## Crystals that contain oxygen: density, volume per atom and formation energy

Listed are 9 crystals that contain oxygen with their density, volume per atom and formation energy, as calculated with SevenNet-0+D3(BJ) in SevenNet. The mean atomic mass is not a calculated result but follows from the chemical formula.

| crystal | density (g/cm³) | mean atomic mass (u) | volume per atom (Å³) | formation energy (eV/atom) |
|---|---|---|---|---|
| BaSrZrHfO6 (P4_2/mmc) | 6.73 | 59.07 | 14.569 | -3.416 |
| KScTi2O6 (Amm2) | 3.86 | 27.58 | 11.869 | -2.994 |
| HfTiSiSnO8 (I-4m2) | 6.05 | 41.76 | 11.468 | -2.662 |
| Al3BiO6 (R3) | 6.46 | 38.59 | 9.916 | -2.570 |
| Si3GeO8 (P312) | 2.45 | 23.74 | 16.105 | -2.535 |
| ScTaPb2O6 (P4/mmm) | 9.03 | 73.63 | 13.547 | -2.424 |
| ZrPbBi2O6 (R3) | 8.57 | 81.24 | 15.735 | -1.850 |
| Ca12SiGe3O4 (Pmm2) | 3.21 | 39.55 | 20.445 | -1.676 |
| Cs3Rb3Br2O2 (Fmmm) | 3.94 | 84.69 | 35.724 | -1.443 |

Among these crystals the volume per atom is largest for Cs3Rb3Br2O2 (35.724 Å³) and smallest for Al3BiO6 (9.916 Å³). Crystals with a larger volume per atom generally have a higher formation energy. The tendency does not hold for BaSrZrHfO6 and Al3BiO6: the volume per atom of BaSrZrHfO6 is larger (14.569 Å³ against 9.916 Å³), while its formation energy is lower (-3.416 eV/atom against -2.570 eV/atom).